Minimum optical phonon frequency and formation energy of crystals that contain germanium

The table below lists the minimum optical phonon frequency and formation energy of 11 crystals that contain germanium, all calculated with SevenNet-l3i5 in SevenNet.

| crystal | structure | min. optical phonon at Γ (cm⁻¹) | formation energy (eV/atom) |
|---|---|---|---|
| SiGe5 | P2/m | 62.5 | 0.0002 |
| Ge4SeS3 | C2/m | -115.3 | -0.1879 |
| Pd2SiGe | Pmma | -37.9 | -0.4015 |
| Co2Ni2Si3Ge | Pm | 136.4 | -0.4631 |
| Co4Si3Ge | R3 | 155.1 | -0.5253 |
| LaRu3SiGe | P6/mmm | -28.1 | -0.5924 |
| HfTiGe2 | P2_1/m | 90.7 | -0.6311 |
| LuMgScGe2 | Cmmm | 67.7 | -0.7015 |
| Zn4CdGeO6 | Cm | 53.3 | -1.2307 |
| ZnGe2O5 | Cmcm | 92.5 | -1.5044 |
| ScTaGe2O6 | P4/mmm | -306.1 | -1.9947 |

Of all the crystals listed, SiGe5 has the highest formation energy, 0.0002 eV/atom, while ScTaGe2O6 has the lowest, -1.9947 eV/atom. There is no obvious tendency linking formation energy and minimum optical phonon frequency among these crystals. If we pick out the 3 crystals that contain oxygen, their mean formation energy is -1.5766 eV/atom, compared with -0.4378 eV/atom for the remaining ones. Look at the signs in the phonon table. Any negative entry is how an imaginary frequency is written, and an imaginary frequency tells us the structure is not stable in this form. Whether every crystal here can actually be made is not something these calculations show. Some of them are known only on paper.